# Transverse speed of sound, lattice parameter c and minimum direct gap of crystals of space group R-3m that contain oxygen

Below are 7 crystals of space group R-3m that contain oxygen. The columns give their transverse speed of sound, lattice parameter c and minimum direct gap. These values come from LDA calculations in GPAW 26.7.0. The mean atomic mass is not a calculated result. It follows from the formula.

```
crystal  transverse speed of sound (km/s)  c (Å)  mean atomic mass (u)  minimum direct gap (eV)
GaCuO2                               3.19  17.05                 41.32                    1.755
KLaO2                                2.88  18.11                 52.50                    3.598
CuScO2                               3.16  16.84                 35.12                    2.211
AlAuO2                               2.85  18.25                 63.99                    1.812
KYO2                                 3.67  18.11                 40.00                    4.128
KScO2                                4.47  17.90                 29.01                    4.034
InCuO2                               2.42  17.15                 52.59                    0.886
```

The mean atomic mass mostly falls as the transverse speed of sound grows. A few crystals may break this pattern. An exception: GaCuO2 has a transverse speed of sound of 3.19 km/s, above the 3.16 km/s of CuScO2. Its mean atomic mass, 41.32 u, is higher than the 35.12 u of CuScO2. Split the table by whether the crystals contain potassium. The 3 that do have a mean transverse speed of sound of 3.67 km/s. The rest have 2.91 km/s.